Crystals with the zinc-blende structure compared by Debye temperature, shear modulus and band gap

We calculated the Debye temperature, shear modulus and band gap for 11 crystals with the zinc-blende structure, using optB88-vdW in CP2K 2026.2, and collected the results in the table that follows.

```
crystal	elastic Debye temperature (K)	shear modulus (GPa)	band gap (eV)
PdTe	51.8	1.47	0.00
CdSe	170.5	13.19	0.39
AlSb	288.7	30.26	1.28
GaAs	313.7	37.56	0.00
ZnS	338.8	30.70	1.88
TaC	380.9	86.48	0.00
GaP	423.9	50.04	1.35
TiC	479.1	42.70	0.47
AlP	561.2	50.46	1.85
GaN	600.4	100.38	1.41
AlN	941.1	126.21	3.55
```

The band gap and the Debye temperature go the same way on the whole, in that the larger the one, the higher the other, as a rule rather than without fail. Compare AlSb with TaC. The band gap is larger for AlSb (1.28 eV against 0.00 eV), but the Debye temperature of AlSb is lower (288.7 K against 380.9 K). The 3 crystals that contain aluminium have a mean band gap of 2.23 eV, while the others average 0.69 eV.